### Calculated minimum direct gap, density and mean nearest-neighbour distance of crystals that contain gallium

Calculations with r2SCAN+D3(BJ) in GPAW 26.7.0 were carried out for 14 crystals that contain gallium. The table gives the resulting minimum direct gap, density and mean nearest-neighbour distance. Unlike the other columns, the mean atomic mass is not obtained from the calculations but from the composition. Whether each of these crystals can be made is not settled by such calculations, and several exist only on paper.

```
crystal     structure  minimum direct gap (eV)  density (g/cm³)  mean nearest-neighbour distance (Å)  mean atomic mass (u)
GaTlTeSe          R3m                    0.344             6.67                                2.636                 120.2
GaIn3TeSe3         Pm                    0.673             5.47                                2.597                  97.3
Ga4Te3Se         P3m1                    0.751             5.34                                2.519                  92.6
AlGaTe2          P3m1                    1.525             4.77                                2.572                  88.0
Ga2SbAs         P-4m2                    0.386             5.50                                2.518                  84.0
Ga3SbAs2        I-4m2                    0.594             5.45                                2.493                  80.1
GaSe              R3m                    1.452             5.05                                2.444                  74.3
GaSe           P6_3mc                    1.471             5.04                                2.444                  74.3
Ga3InSe3S        P3m1                    1.119             4.94                                2.470                  74.1
Ga4Se3S            Cm                    1.599             4.78                                2.410                  68.5
AlGa2As2P       I-4m2                    1.859             4.41                                2.410                  57.9
Ga4SeS3          P3m1                    1.968             4.22                                2.367                  56.8
GaP              R-3m                    1.611             4.11                                2.290                  50.3
AlGa3P4          P3m1                    1.939             3.68                                2.361                  45.0
```

- The mean nearest-neighbour distance ranges from 2.290 Å for GaP to 2.636 Å for GaTlTeSe.
- In most cases, a crystal with a higher mean atomic mass also has a larger mean nearest-neighbour distance.
- GaSe (R3m) and Ga3InSe3S run against this tendency. GaSe (R3m) has the higher mean atomic mass of the two (74.3 u against 74.1 u), yet its mean nearest-neighbour distance is smaller (2.444 Å against 2.470 Å).